For this part of the work we calculated the maximum atomic spin moment and gap between filled and empty levels of 16 point defects in crystals that contain sulfur, using PBE as implemented in SIESTA, and the results are collected in the table below. All calculations start from structures that had previously been relaxed with PBEsol.

```
crystal,crystal structure,defect,max. spin moment of an atom (μB),gap between filled and empty levels (eV)
TiP2S6,Fdd2,"P-on-S antisite (site 2 of 3), cell of 36 atoms",0.6,0.548
Ga2CdS4,I-4,"Sb-doped, cell of 35 atoms",0.5,0.378
MnHg2S3,I-4m2,"Se-doped, cell of 24 atoms",4.1,0.344
Sb2S2IBr,–,"16.7% Se, sheet",0.4,0.105
MgS,P6_3mc,"Mg vacancy (site 2 of 4), cell of 47 atoms",0.5,0.073
NbCu3S4,P-43m,"Nb-on-Cu antisite, cell of 32 atoms",1.0,0.031
Mn2SiS4,Pnma,"Al-doped, cell of 28 atoms",4.3,0.000
Al2CdS4,I-4,"Al vacancy (site 1 of 2), cell of 34 atoms",0.2,0.000
Mo2TeSeS2,–,"25% Fe, sheet",1.9,0.000
Cu8SO3,P-42m,"S-on-Cu antisite (next to 2 O), cell of 24 atoms",0.2,0.000
Ag3AsS3,R3c,"Si-doped, cell of 28 atoms",0.2,0.000
VTl3S4,I-43m,"I-doped, cell of 32 atoms",0.9,0.000
InCo3SnS2,R-3m,"Sb-doped, cell of 28 atoms",0.1,0.000
ZnCo2S4,spinel,"Mn-doped, cell of 28 atoms",2.1,0.000
TiNiBi2S6,R3,"Hg-doped, cell of 40 atoms",1.1,0.000
CaSO4,Cmcm,25% Y,0.6,0.000
```

The largest maximum atomic spin moment in the table belongs to Al-doped Mn2SiS4 (4.3 μB), and the smallest to Sb-doped InCo3SnS2 (0.1 μB). We see no clear relation between the maximum atomic spin moment and the gap between filled and empty levels in this table.